The band gap and maximum atomic spin moment of 11 crystals that contain manganese were calculated with TASK, using GPAW 26.7.0, and are given in the table. Structures were relaxed beforehand with r2SCAN. Mean atomic mass is not a calculated result. It follows from the formula.

| crystal | structure | band gap (eV) | max. spin moment of an atom (μB) | mean atomic mass (u) |
|---|---|---|---|---|
| Rb2MnF6 | Fm-3m | 3.38 | 2.983 | 37.8 |
| SrMnO3 | P6_3/mmc | 1.68 | 3.040 | 38.1 |
| BaMnO3 | P6_3/mmc | 1.74 | 3.056 | 48.1 |
| BaMnSbF | P4/nmm | 1.64 | 4.296 | 83.3 |
| NaMnBi | P4/nmm | 1.45 | 4.334 | 95.6 |
| Cs2MnSe2 | Ibam | 3.19 | 4.446 | 95.7 |
| MnCdSe2 | Cm | 2.42 | 4.458 | 81.3 |
| Cs2MnTe2 | Ibam | 2.87 | 4.463 | 115.2 |
| MnCdTe2 | Cm | 2.47 | 4.464 | 105.6 |
| MnSnO3 | R-3 | 1.89 | 4.551 | 44.3 |
| CaMnO2 | P4/mmm | 1.50 | 4.561 | 31.8 |

CaMnO2 has the largest maximum atomic spin moment at 4.561 μB. Rb2MnF6 has the smallest maximum atomic spin moment at 2.983 μB. In this set, maximum atomic spin moment does not follow mean atomic mass in any clear way.